Below are 7 crystals with the cubic Laves structure with their mean nearest-neighbour distance, elastic constant C12, Young's modulus and Debye temperature. The values come from PBEsol calculations run in CP2K 2026.2.

```
crystal  mean nearest-neighbour distance (Å)  C12 (GPa)  Young's modulus (GPa)  elastic Debye temperature (K)
HfW2                                  2.8234      176.7                 265.79                         311.92
ZrW2                                  2.8408      173.8                 240.68                         323.90
Au2Bi                                 2.9845      107.7                  78.94                         163.18
ZrCd2                                 2.9708       68.0                 119.83                         283.65
ZrAl2                                 2.7958       49.4                 229.64                         581.97
ScAl2                                 2.8249       37.7                 173.87                         614.93
LaAl2                                 3.0351       31.3                 116.72                         370.46
```

There is a broad trend in the table. A larger mean nearest-neighbour distance tends to go with a lower Young's modulus, though not in every case. HfW2 and ZrAl2 go against this. Although HfW2 has the larger mean nearest-neighbour distance of the two (2.8234 Å and 2.7958 Å), its Young's modulus of 265.79 GPa is higher than the 229.64 GPa of ZrAl2. The mean nearest-neighbour distance ranges from 2.7958 Å for ZrAl2 to 3.0351 Å for LaAl2. Compare HfW2 and ScAl2. Their mean nearest-neighbour distances nearly match at 2.8234 Å and 2.8249 Å, while their Young's moduli are 265.79 GPa and 173.87 GPa.